The table below lists the maximum gap near the Fermi level and maximum atomic spin moment of 14 point defects in crystals that contain aluminium, all calculated with PBEsol in SIESTA. These calculations start from structures that had already been relaxed with r2SCAN.

| crystal | crystal structure | defect | max. gap near the Fermi level (eV) | max. spin moment of an atom (μB) |
|---|---|---|---|---|
| Mg2AlAgTe4 | I-42m | Ti-doped, cell of 40 atoms | 1.1 | 1.058 |
| AlAgS2 | I-42d | Ti-doped, cell of 32 atoms | 1.5 | 0.911 |
| TaNbAl2O8 | Pnc2 | W-doped, cell of 48 atoms | 2.4 | 0.568 |
| AlGaO3 | R32 | Ga vacancy, cell of 39 atoms | 3.5 | 0.545 |
| ScAl2GaO6 | R3 | Al vacancy (site 1 of 2), cell of 39 atoms | 4.3 | 0.461 |
| Al2GaInN4 | Cm | C-doped, cell of 32 atoms | 1.4 | 0.433 |
| Al2S3 | Cc | Al vacancy (site 2 of 2), cell of 29 atoms | 2.4 | 0.361 |
| CaTaAlO5 | C2/c | Cd-doped, cell of 32 atoms | 3.4 | 0.237 |
| AlN | wurtzite | Sn-doped, cell of 48 atoms | 3.1 | 0.204 |
| AlInAs2 | R3m | As vacancy (next to 3 Al and 1 In), cell of 27 atoms | 0.5 | 0.148 |
| MgZnAl2Ga2O8 | Imm2 | Mg-on-Ga antisite, cell of 28 atoms | 3.7 | 0.147 |
| MgAl2Ga2CdO8 | Imm2 | Mg-on-Al antisite, cell of 28 atoms | 2.9 | 0.147 |
| AlAgO2 | R-3m | Hg-doped, cell of 28 atoms | 1.1 | 0.131 |
| Al4As3P | P-43m | P vacancy, cell of 31 atoms | 1.2 | 0.129 |

No clear link between maximum atomic spin moment and maximum gap near the Fermi level emerges from these rows. A mean maximum atomic spin moment of 0.700 μB for the 3 crystals that contain silver stands against 0.307 μB for all the others. The maximum atomic spin moment of the As vacancy in AlInAs2 is 0.148 μB, almost that of the Mg-on-Ga antisite in MgZnAl2Ga2O8, 0.147 μB. Their maximum gaps near the Fermi level, 0.5 eV and 3.7 eV, are clearly apart.